## Films that contain oxygen compared by band gap, ionisation energy and electron affinity

Values for band gap, ionisation energy and electron affinity of 15 films that contain oxygen come from PBE+D3(BJ) calculations run in VASP. The structures were relaxed with PBE beforehand.

```
crystal         crystal structure    film  band gap (eV)  ionisation energy (eV)  electron affinity (eV)
Al2O3(0001)                  R-3c   6.6 Å            4.9                   6.923                     2.1
LiAlO2(001)              P4_12_12   9.4 Å            3.8                   6.294                     2.5
LaAlO3(100)                I4/mcm   5.4 Å            3.5                   5.655                     2.1
SiO2(110)                  rutile   9.0 Å            3.5                   7.737                     4.2
GeO2(0001)                 P3_221   9.6 Å            3.4                   8.268                     4.8
MgSiO3(100)                  C2/m  20.8 Å            3.1                   6.526                     3.4
RbLuSO(11-20)                 R3m   3.7 Å            2.8                   4.842                     2.0
AlBiO3(11-20)                 R3c   5.4 Å            2.4                   5.091                     2.7
CaO(110)                rock salt  13.7 Å            2.2                   3.646                     1.4
LaSO(110)                    Cmce   5.4 Å            2.1                   4.100                     2.0
CsNa2BO3(100)                Pmmn  14.7 Å            2.0                   4.088                     2.1
MgZn2O3(11-20)               P3m1   8.2 Å            1.6                   5.618                     4.0
Ge2N2O(010)                Cmc2_1  11.7 Å            1.6                   6.619                     5.0
Sn3PbO8(010)                 Cmmm   6.9 Å            0.6                   7.605                     7.0
InCu3O2(0001)                R-3m   9.8 Å            0.2                   4.522                     4.3
```

- GeO2(0001) tops the table in ionisation energy with 8.268 eV, while CaO(110) sits at the bottom with 3.646 eV.
- Crystals with a higher ionisation energy mostly have a larger electron affinity too.
- An exception: Al2O3(0001) has a higher ionisation energy than InCu3O2(0001) (6.923 eV, 4.522 eV), and still its electron affinity is smaller (2.1 eV, 4.3 eV).
- Similar ionisation energy does not mean similar electron affinity: SiO2(110) and Sn3PbO8(010) have 7.737 eV and 7.605 eV, but 4.2 eV and 7.0 eV.